### Table of density of states near the Fermi level and net spin moment per atom for films that contain iron

FLEUR was used to calculate the density of states near the Fermi level and net spin moment per atom of 18 films that contain iron with WC, and the results were entered in the table. The crystal structures had been relaxed beforehand with PBE.

| crystal | crystal structure | film | DOS within 0.2 eV of the Fermi level (states/eV per atom) | net moment per atom (μB) |
|---|---|---|---|---|
| Fe3Co(010) | Cmmm | 8.1 Å | 0.9 | 2.409 |
| Fe2Co(100) | Fmmm | 7.1 Å | 1.0 | 2.407 |
| MnFeNi(110) | – | 8 Å, Fe at the surface | 1.2 | 2.326 |
| Fe3Pd(111) | Cu3Au type | 6.5 Å | 1.3 | 2.253 |
| FeCo(110) | – | 8 Å, Fe at the surface | 0.7 | 2.252 |
| Fe3Ni2(0001) | – | 8 Å, Fe at the surface | 1.4 | 1.975 |
| MnFeNi2(110) | P4/mmm | 7.4 Å | 0.9 | 1.968 |
| FeNi(110) | P4/mmm | 8.9 Å | 0.9 | 1.708 |
| FeCo2Pt(110) | – | 8 Å, Pt at the surface | 1.1 | 1.672 |
| AlFe3(110) | Fm-3m | 8.1 Å | 1.0 | 1.660 |
| Fe3Ru2(110) | – | 10 Å, Ru at the surface | 1.2 | 1.461 |
| Fe2NiPt3(001) | P2/m | 6.6 Å | 1.1 | 1.358 |
| FeRu(110) | – | 8 Å, Ru at the surface | 1.3 | 1.337 |
| Al3Fe2(0001) | – | 12 Å, Fe at the surface | 1.1 | 1.002 |
| Nb3Fe2(110) | – | 12 Å, Fe at the surface | 1.5 | 0.921 |
| Al2FeNi3(110) | – | 12 Å, Fe at the surface | 0.7 | 0.603 |
| Fe3Sn2Sb4(010) | – | 10 Å, Sn at the surface | 0.9 | 0.517 |
| FeSb2(010) | – | 10 Å, Sb at the surface | 0.8 | 0.488 |

The net spin moment per atom ranged from 0.488 μB for FeSb2(010) to 2.409 μB for Fe3Co(010). In these data, the density of states near the Fermi level did not follow the net spin moment per atom in any recognisable way.